# Exercise: band gap, work function and surface energy for a set of films that contain selenium

The table below lists the band gap, work function and surface energy of 11 films that contain selenium, all calculated with PBE in Quantum ESPRESSO 7.5.

```json
[
  {"crystal": "RuSe2(100)", "crystal structure": "Pnnm", "film": "9.8 Å", "band gap (eV)": 0.00, "work function (eV)": 4.8, "surface energy (J/m²)": 1.46},
  {"crystal": "Pt3Te2Se4(100)", "crystal structure": "C2/m", "film": "13.4 Å", "band gap (eV)": 0.00, "work function (eV)": 5.3, "surface energy (J/m²)": 0.61},
  {"crystal": "Sc2Te2Se(11-20)", "crystal structure": "P-6m2", "film": "6.5 Å", "band gap (eV)": 0.00, "work function (eV)": 4.1, "surface energy (J/m²)": 0.56},
  {"crystal": "Pb2TeSe(11-20)", "crystal structure": "R-3m", "film": "6.8 Å", "band gap (eV)": 0.00, "work function (eV)": 4.4, "surface energy (J/m²)": 0.45},
  {"crystal": "Pd2TeSe(11-20)", "crystal structure": "P-6m2", "film": "6.1 Å", "band gap (eV)": 0.00, "work function (eV)": 4.8, "surface energy (J/m²)": 0.45},
  {"crystal": "FeSe(11-20)", "crystal structure": "NiAs type", "film": "7.7 Å", "band gap (eV)": 0.00, "work function (eV)": 5.2, "surface energy (J/m²)": 0.38},
  {"crystal": "BiSb3Te3Se3(010)", "crystal structure": "Cm", "film": "6.3 Å", "band gap (eV)": 0.00, "work function (eV)": 4.7, "surface energy (J/m²)": 0.36},
  {"crystal": "CoAuSe4(010)", "crystal structure": "P2_1/c", "film": "6.0 Å", "band gap (eV)": 0.00, "work function (eV)": 5.1, "surface energy (J/m²)": 0.29},
  {"crystal": "SnSe2(11-20)", "crystal structure": "P6_222", "film": "10.0 Å", "band gap (eV)": 0.00, "work function (eV)": 5.1, "surface energy (J/m²)": 0.24},
  {"crystal": "GaInSe2(110)", "crystal structure": "P4/mmm", "film": "8.6 Å", "band gap (eV)": 0.00, "work function (eV)": 4.6, "surface energy (J/m²)": 0.19},
  {"crystal": "CuSeS(100)", "crystal structure": "Pca2_1", "film": "6.0 Å", "band gap (eV)": 0.00, "work function (eV)": 5.3, "surface energy (J/m²)": 0.18}
]
```

No crystal in the table exceeds the surface energy of RuSe2(100), which is 1.46 J/m², and none falls below that of CuSeS(100), which is 0.18 J/m². In this table there is no clear relation between the surface energy and the work function.